# Calculated volume per atom and density of crystals that contain gallium

For 9 crystals that contain gallium, volume per atom and density were calculated with WC, using SIESTA. Whether each of these crystals can be made is beyond what these calculations show. Some are known only on paper.

```
crystal,structure,volume per atom (Å³),density (g/cm³)
Cs2LiGaI6,P4/mmm,37.371,4.9
GaInSb2,F-43m,32.171,5.5
AgGaS2,R-3m,20.180,5.0
GaInBi2O6,P-6m2,14.686,7.9
GaInN2,P3m1,13.659,6.5
AlGaNi2,Heusler,11.913,7.5
Al2Ga3InN6,P31m,11.781,5.4
Ga3AlN4,P-43m,11.274,5.4
GaAlN2,Cm,11.034,4.7
```

Density ranges from 4.7 g/cm³ for GaAlN2 to 7.9 g/cm³ for GaInBi2O6. The volume per atom does not follow the density in any clear way here.

Density follows from two numbers: mean atomic mass and volume per atom. Divide the first, in u, by the second, in Å³, and multiply by 1.6605 to obtain g/cm³. For GaInSb2 and Al2Ga3InN6 the density is close, 5.5 g/cm³ and 5.4 g/cm³, while the volume per atom is clearly apart, 32.171 Å³ and 11.781 Å³.